We calculated the density and minimum optical phonon frequency of 7 crystals that contain silicon with PBEsol, using the unnamed plane-wave code, and collected the results in the table. The mean atomic mass column needs no calculation of the crystal. The formula fixes it.

```json
[
  {"crystal": "Ti3NbSi4 (Pmmm)", "mean atomic mass (u)": 43.61, "density (g/cm³)": 5.000, "min. optical phonon at Γ (cm⁻¹)": 29},
  {"crystal": "NiRuSi2 (Pmn2_1)", "mean atomic mass (u)": 53.98, "density (g/cm³)": 7.101, "min. optical phonon at Γ (cm⁻¹)": 122},
  {"crystal": "Si7Ge (Cm)", "mean atomic mass (u)": 33.65, "density (g/cm³)": 2.748, "min. optical phonon at Γ (cm⁻¹)": 90},
  {"crystal": "HfNiSi2 (Pmn2_1)", "mean atomic mass (u)": 73.34, "density (g/cm³)": 8.833, "min. optical phonon at Γ (cm⁻¹)": 90},
  {"crystal": "SiGe7 (P3m1)", "mean atomic mass (u)": 67.06, "density (g/cm³)": 4.975, "min. optical phonon at Γ (cm⁻¹)": 49},
  {"crystal": "SiGePb2O8 (Cmm2)", "mean atomic mass (u)": 53.59, "density (g/cm³)": 7.981, "min. optical phonon at Γ (cm⁻¹)": 74},
  {"crystal": "Si7Ge (Amm2)", "mean atomic mass (u)": 33.65, "density (g/cm³)": 2.748, "min. optical phonon at Γ (cm⁻¹)": 85}
]
```

There is no clear tendency between density and minimum optical phonon frequency among these crystals. The highest minimum optical phonon frequency in the table belongs to NiRuSi2 (122 cm⁻¹), the lowest to Ti3NbSi4 (29 cm⁻¹).